**Films that contain indium and their surface energy, minimum direct gap, mean nearest-neighbour distance and electron affinity**

The table below lists surface energy, minimum direct gap, mean nearest-neighbour distance and electron affinity for 6 films that contain indium. All values were calculated with PBEsol+D3(BJ) in SIESTA 5.4.2.

```
crystal,crystal structure,film,surface energy (J/m²),minimum direct gap (eV),mean nearest-neighbour distance (Å),electron affinity (eV)
In2S3(11-20),R-3c,13.1 Å,0.9,0.423,2.53,5.68
In2O3(0001),R-3c,9.6 Å,1.6,1.474,2.10,5.61
In2PBr(100),Pmn2_1,8.3 Å,0.4,1.061,2.61,4.44
In3SbP2(010),Imm2,19.3 Å,1.0,0.458,2.58,4.01
AlInP2(11-20),R3m,4.0 Å,0.9,2.084,2.37,3.71
AlIn2Sb3(100),I-4m2,4.6 Å,0.7,1.068,2.72,3.64
```

Surface energy and mean nearest-neighbour distance mostly move in opposite directions. Where the surface energy is higher, the mean nearest-neighbour distance is usually smaller. In3SbP2(010) and AlInP2(11-20) go against this. In3SbP2(010) has the higher surface energy, 1.0 J/m² against 0.9 J/m². Yet its mean nearest-neighbour distance is larger, 2.58 Å against 2.37 Å. In2O3(0001) has the highest surface energy in the table, at 1.6 J/m². In2PBr(100) has the lowest, at 0.4 J/m².